Elastic constant C11 and volume per atom in crystals of three elements

The table holds calculated elastic constant C11 and volume per atom. It covers 9 crystals of three elements. The calculations used PBEsol in Quantum ESPRESSO 7.5.

```
crystal,C11 (GPa),volume per atom (Å³)
LiNi2Si (Heusler),201.90,10.276
TaVC2 (P4/mmm),625.65,9.995
ScNiP (half-Heusler),242.55,14.737
CdHg4Te5 (I-4m2),65.46,34.719
LiPd2Pb (Heusler),104.75,16.237
LiNbBr3 (P6_3/mmc),33.86,31.959
RuWMo2 (Heusler),396.87,14.999
Li2As2C (I4/mmm),34.88,26.245
HfAl2Ru (F-43m),165.22,15.550
```

In most cases a larger volume per atom goes with a lower elastic constant C11. This is a tendency, not a law. Compare RuWMo2 and LiNi2Si. The volume per atom of RuWMo2 is larger: 14.999 Å³ against 10.276 Å³. But its elastic constant C11 is higher: 396.87 GPa against 201.90 GPa. CdHg4Te5 has the largest volume per atom in the table, 34.719 Å³. TaVC2 has the smallest volume per atom, 9.995 Å³.